# Density, formation energy and mean nearest-neighbour distance of crystals that contain antimony from calculation

Calculations with PBEsol in VASP supplied the density, formation energy and mean nearest-neighbour distance shown here for 18 crystals that contain antimony.

| crystal | density (g/cm³) | formation energy (eV/atom) | mean nearest-neighbour distance (Å) |
|---|---|---|---|
| AlSbN2 (Cm) | 4.891 | -0.484 | 1.92 |
| TlSn2SbO6 (Amm2) | 7.936 | -1.400 | 2.10 |
| Al2B3Sb5 (Imm2) | 5.272 | 0.297 | 2.35 |
| Al2Ga5Sb4As3 (R3m) | 5.049 | -0.187 | 2.53 |
| LaCoSb3 (C2/m) | 7.704 | -0.429 | 2.57 |
| In7Sb4P3 (R3m) | 5.380 | -0.074 | 2.66 |
| MnCu2Sb (Heusler) | 8.497 | 0.252 | 2.68 |
| GeSnSb4Se8 (Cm) | 5.760 | -0.215 | 2.68 |
| Cu6Ag6Sn3Sb (Pmm2) | 9.632 | 0.044 | 2.75 |
| Hg6Sb3As (R-3m) | 9.284 | 0.229 | 2.80 |
| Sb2Se3 (R-3m) | 6.481 | 0.027 | 2.84 |
| Lu3Sb2S (P-3m1) | 9.177 | -1.287 | 2.86 |
| EuSnSb2 (P3m1) | 5.255 | -0.124 | 2.86 |
| Al3Sb (I4/mmm) | 4.337 | 0.173 | 2.93 |
| KMgSb (P6_3mc) | 2.642 | -0.382 | 3.04 |
| CaSb2 (P2_1/m) | 5.785 | -0.656 | 3.10 |
| Bi2SbTe3 (P-3m1) | 8.189 | -0.058 | 3.16 |
| BaSrHgSb2 (P3m1) | 6.435 | -0.773 | 3.17 |

Here, density and formation energy show no consistent connection.